Density, lattice parameter a and lattice parameter b of crystals of space group Fddd that contain sulfur

Here we collect the density, lattice parameter a and lattice parameter b of 9 crystals of space group Fddd that contain sulfur. Every value was calculated with PET-MAD-S 1.6, using UPET.

```
crystal	density (g/cm³)	a (Å)	b (Å)
Rb2Pd3S4	4.6	6.112	10.85
Cs2TaAgS4	4.3	5.996	14.16
Rb2TaAgS4	4.1	5.956	13.65
K2TaAgS4	3.7	5.930	13.30
K2AgSbS4	3.1	6.414	13.42
K2NbAgS4	3.0	5.894	13.35
K2VAgS4	2.9	5.764	13.04
Na2SO4	2.7	5.850	9.70
K2LiVS4	2.1	5.780	12.79
```

Looking down the density column, the largest value belongs to Rb2Pd3S4 (4.6 g/cm³) and the smallest to K2LiVS4 (2.1 g/cm³). The lattice parameter a and the density mostly go up together in this table: a larger lattice parameter a usually comes with a higher density. Not every crystal fits, though. K2AgSbS4 has a larger lattice parameter a than Cs2TaAgS4 (6.414 Å against 5.996 Å), yet a lower density (3.1 g/cm³ against 4.3 g/cm³). The 3 crystals that contain tantalum have a mean density of 4.0 g/cm³. The others average 3.1 g/cm³. K2VAgS4 2.9 g/cm³, K2NbAgS4 3.0 g/cm³, K2TaAgS4 3.7 g/cm³: along this series, where one element moves down its group, the density rises at every step.